Each row of the table is one of 7 point defects in crystals that contain oxygen, and the columns give its maximum atomic spin moment and outward shift of the neighbours. The numbers were calculated in the unnamed code with r2SCAN.

```
crystal     crystal structure                                      defect  max. spin moment of an atom (μB)  mean outward shift of neighbours (Å)
ScHfTaO6               P4_2nm                Sc vacancy, cell of 35 atoms                              0.54                                   0.2
MgZnO2                   C2/m  Zn vacancy (site 1 of 2), cell of 23 atoms                              0.23                                   0.1
ZrTi3O8                  Pmm2   O vacancy (site 5 of 6), cell of 47 atoms                              0.46                                   0.1
Ga3InCu4O8               P2/m  Cu vacancy (site 1 of 2), cell of 31 atoms                              0.15                                   0.1
KLi4NbO5                  P-1         Li-on-Nb antisite, cell of 44 atoms                              0.74                                   0.0
BaSrZrTiO6              F-43m         Zr-on-Ba antisite, cell of 40 atoms                              0.90                                  −0.1
LiLa2FeO6                 R-3         Fe-on-La antisite, cell of 40 atoms                              4.03                                  −0.1
```

As a rule, the maximum atomic spin moment is smaller where the outward shift of the neighbours is larger. This is a tendency, not a strict law. The Sc vacancy in ScHfTaO6 and the Zn vacancy in MgZnO2 are an example where the tendency fails: the outward shift of the neighbours of the Sc vacancy in ScHfTaO6 is larger (0.2 Å against 0.1 Å), and still its maximum atomic spin moment, 0.54 μB, is larger than the 0.23 μB found for the Zn vacancy in MgZnO2. The maximum atomic spin moment ranges from 0.15 μB for the Cu vacancy in Ga3InCu4O8 to 4.03 μB for the Fe-on-La antisite in LiLa2FeO6.